For 7 crystals of space group P3m1 that contain iodine, the minimum optical phonon frequency, formation energy, maximum zone-centre phonon frequency without LO shift and lattice parameter a were calculated with LDA, using CP2K. The results are collected in the following table.

```
crystal  min. optical phonon at Γ (cm⁻¹)  formation energy (eV/atom)  max. phonon at Γ, no LO shift (cm⁻¹)  a (Å)
PTeI                                91.2                     -0.1669                                   318  3.903
AsTeI                               81.9                     -0.3303                                   222  4.012
Zn2AsI                              34.6                     -0.3460                                   273  4.121
Zn2SbI                              32.8                     -0.2345                                   225  4.369
Cd2AsI                              27.1                     -0.3070                                   219  4.440
AgSbI4                              21.5                     -0.4788                                   168  4.298
CdPbI4                              16.2                     -0.9458                                   143  4.299
```

The largest lattice parameter a in the table was that of Cd2AsI, 4.440 Å, and the smallest was that of PTeI, 3.903 Å. Crystals with a higher minimum optical phonon frequency tended to have a smaller lattice parameter a. One exception was Zn2SbI: its minimum optical phonon frequency was higher than that of AgSbI4 (32.8 cm⁻¹ against 21.5 cm⁻¹), yet its lattice parameter a, 4.369 Å, was larger than the 4.298 Å of AgSbI4.